Calculated volume per atom and density are tabulated for 11 crystals that contain iodine. Calculations were done with PBEsol in GPAW 26.7.0. The mean atomic mass column is fixed by composition and is not a result of the calculations.

\begin{tabular}{lrrrr}
\hline
crystal & structure & volume per atom (Å³) & mean atomic mass (u) & density (g/cm³) \\
\hline
RbAu3PI & P3m1 & 31.3 & 139.04 & 7.38 \\
PbI2 & Pnma & 37.1 & 153.67 & 6.88 \\
CsSnI2Br & P4/mmm & 43.9 & 117.06 & 4.42 \\
MgInSe2I & P2/m & 28.3 & 84.79 & 4.97 \\
AgAsPI & Pmm2 & 23.0 & 85.17 & 6.16 \\
CsPbI3 & P4/mbm & 47.1 & 144.16 & 5.08 \\
CsRbSnI2Br4 & I-4m2 & 37.2 & 101.17 & 4.51 \\
Rb2IBrO6 & Cm & 17.9 & 47.37 & 4.41 \\
ScSb2S4I & P4/mmm & 30.7 & 67.95 & 3.68 \\
CsPbI2Cl & Pmmm & 42.2 & 125.87 & 4.96 \\
Na3AgI4 & P-43m & 41.1 & 85.56 & 3.46 \\
\hline
\end{tabular}

The largest volume per atom is found for CsPbI3 (47.1 Å³), the smallest for Rb2IBrO6 (17.9 Å³). A higher mean atomic mass mostly goes with a larger volume per atom here.

The trend is not followed by PbI2 and CsSnI2Br. The mean atomic mass of PbI2 is higher (153.67 u, against 117.06 u for CsSnI2Br), while the volume per atom of PbI2, at 37.1 Å³, is smaller than the 43.9 Å³ of CsSnI2Br. A mean volume per atom of 42.6 Å³ is found for the 4 crystals that contain caesium, against 29.9 Å³ for the rest.